Consider the following 17 point defects in crystals that contain cobalt. Their change in volume per atom and maximum atomic spin moment were calculated using VASP at the PBEsol level, and the results are given in the table.

```
crystal      crystal structure                                         defect  change in volume (%)  max. spin moment of an atom (μB)
CoRuSi                   P-62m                                       16.7% Ni                -2.608                              1.00
TiCo2              cubic Laves                     Mn-doped, cell of 24 atoms                -0.684                              3.06
Al3CoNiCu                 Amm2                     Fe-doped, cell of 24 atoms                -0.237                              0.28
Al2Co                CdI2 type                                       5.56% Ga                 0.027                              0.47
Ti3AlCo4                 Im-3m                     Ge-doped, cell of 32 atoms                 0.082                              0.56
Co3Sn2S2                  R-3m                     In-doped, cell of 28 atoms                 0.085                              0.25
CoNi3B2                   Fmm2                                       16.7% Fe                 0.148                              1.65
NbCoPb                    Imm2  25% Fe, +3% biaxial strain in the (110) plane                 0.250                              1.13
YCo2Ge2                 I4/mmm                     Ni-doped, cell of 25 atoms                 0.282                              0.10
YCo4B                   P6/mmm                     Ca-doped, cell of 36 atoms                 0.304                              1.60
Fe3CoNi4Pd4               Pmm2                                       16.7% Mn                 0.411                              3.23
AlCoCu2                   P4mm                     Mn-doped, cell of 32 atoms                 0.485                              3.13
Co3Ni3Sb2                 P4mm                                       16.7% Cu                 0.787                              0.64
ZrCoBi            half-Heusler                                         25% Fe                 0.812                              1.17
AlCoCu                    P3m1                                       11.1% Pt                 1.212                              0.99
Fe2Co3Ni3                 P4mm                                       16.7% Zn                 1.342                              2.65
TiCo                 CsCl type                     Zr-doped, cell of 32 atoms                 1.427                              0.69
```

Looking down the maximum atomic spin moment column, the values run from 0.10 μB for Ni-doped YCo2Ge2 up to 3.23 μB for Fe3CoNi4Pd4 with 16.7% Mn. Setting the change in volume per atom against the maximum atomic spin moment, we find no consistent pattern in these crystals.